### Notes on crystals of space group R-3m that contain nitrogen: elastic constant C13 and density

Calculations with PET-OMAD-S in UPET give the elastic constant C13 and density of 15 crystals of space group R-3m that contain nitrogen. The table collects the results.

| crystal | C13 (GPa) | density (g/cm³) |
|---|---|---|
| YSc2InN4 | 87.9 | 5.92 |
| NaSbN2 | 27.5 | 5.69 |
| Sc3In2N5 | 95.8 | 6.16 |
| TaAgN2 | 103.7 | 10.79 |
| Sr2BN2Cl | 30.9 | 3.42 |
| Nb3Al3N8 | 91.5 | 5.19 |
| YScAl2N4 | 81.4 | 4.83 |
| Ta3Al3N8 | 100.4 | 8.08 |
| Sc4AlN5 | 93.8 | 4.35 |
| Sc4InN5 | 97.7 | 5.30 |
| Ti4NbN5 | 206.3 | 6.18 |
| NaN3 | 20.4 | 1.84 |
| Sc4GaN5 | 86.2 | 4.92 |
| La2PN | 70.4 | 6.02 |
| GaAlN2 | 96.2 | 5.85 |

A trend is visible. Crystals with a higher density mostly show a higher elastic constant C13. Compare NaSbN2 and Sc4AlN5. The density of NaSbN2 is higher, at 5.69 g/cm³ against 4.35 g/cm³. Yet its elastic constant C13 is lower: 27.5 GPa against 93.8 GPa. The elastic constant C13 reaches its maximum for Ti4NbN5 and its minimum for NaN3. The two values are 206.3 GPa and 20.4 GPa.